Calculations with vdW-DF-cx in SIESTA supplied the density and lattice parameter a for the 12 crystals of space group P-4m2 that contain antimony listed here. The mean atomic mass in the table is not a result of the calculations. It follows directly from the chemical formula.

| crystal | mean atomic mass (u) | density (g/cm³) | a (Å) |
|---|---|---|---|
| TlNiSb2 | 127 | 7.153 | 4.58 |
| In2SbN | 91 | 6.186 | 3.94 |
| AlIn2AuSb4 | 118 | 5.991 | 4.48 |
| AlIn2TlSb4 | 119 | 5.687 | 4.60 |
| In2SbAs | 107 | 5.511 | 4.50 |
| AlIn2BSb4 | 94 | 5.324 | 4.31 |
| Ga2SbAs | 84 | 5.274 | 4.22 |
| AlGaIn2Sb4 | 102 | 5.187 | 4.51 |
| In2SbP | 96 | 5.179 | 4.42 |
| InAlSb2 | 96 | 4.917 | 4.51 |
| AlBSb2 | 70 | 4.877 | 4.02 |
| Al2SbAs | 63 | 3.928 | 4.21 |

A higher density usually goes along with a higher mean atomic mass, although the pattern is not strict. The tendency does not hold everywhere. For In2SbN, the density is 6.186 g/cm³, above the 5.187 g/cm³ of AlGaIn2Sb4, but the mean atomic mass of In2SbN, 91 u, is lower than that of AlGaIn2Sb4, 102 u. The lower density of AlGaIn2Sb4 compared with In2SbN follows entirely from the space its atoms occupy: 32.5 Å³ per atom, against 24.5 Å³. This outweighs their greater mass. The spread in density is bounded by Al2SbAs, at 3.928 g/cm³, and TlNiSb2, at 7.153 g/cm³. The 7 crystals that contain aluminium have a mean density of 5.130 g/cm³, the others one of 5.861 g/cm³. A close match in density does not guarantee a close match in mean atomic mass. InAlSb2 and AlBSb2 lie at 4.917 g/cm³ and 4.877 g/cm³ in the one, yet at 96 u and 70 u in the other.